Calculations with r2SCAN+rVV10 in the unnamed plane-wave code gave the degree of spin polarisation near the Fermi level, density of states near the Fermi level and net spin moment per atom shown below for 10 crystals that contain cobalt. Structural relaxation was done separately, with PBEsol, prior to these calculations.

| crystal | degree of spin polarisation (%) | DOS within 0.2 eV of the Fermi level (states/eV per atom) | net moment per atom (μB) |
|---|---|---|---|
| MnFe4Co5 (P2/m) | 59 | 0.86 | 2.20 |
| MnCo2Si (Heusler) | 100 | 0.28 | 1.25 |
| Co2Ni2PdPt (P3m1) | 71 | 1.01 | 0.99 |
| Co3Au3Sn2 (R-3m) | 48 | 0.52 | 0.56 |
| AlCoAg2 (R-3m) | 44 | 0.49 | 0.46 |
| CoPdSi (Amm2) | 48 | 0.40 | 0.34 |
| CoAgMo6 (Pm-3) | 14 | 0.80 | 0.30 |
| CaCo2P2 (I4/mmm) | 23 | 0.45 | 0.26 |
| Li4In2CoAu (R3m) | 24 | 0.39 | 0.23 |
| BaCo2As2 (I4/mmm) | 33 | 0.75 | 0.15 |

The net spin moment per atom is largest for MnFe4Co5, at 2.20 μB, and smallest for BaCo2As2, at 0.15 μB. As a rule, the degree of spin polarisation near the Fermi level is higher for the crystals whose net spin moment per atom is larger. One exception is CoAgMo6 against BaCo2As2: CoAgMo6 has the larger net spin moment per atom (0.30 μB against 0.15 μB), yet its degree of spin polarisation near the Fermi level is lower (14 % against 33 %).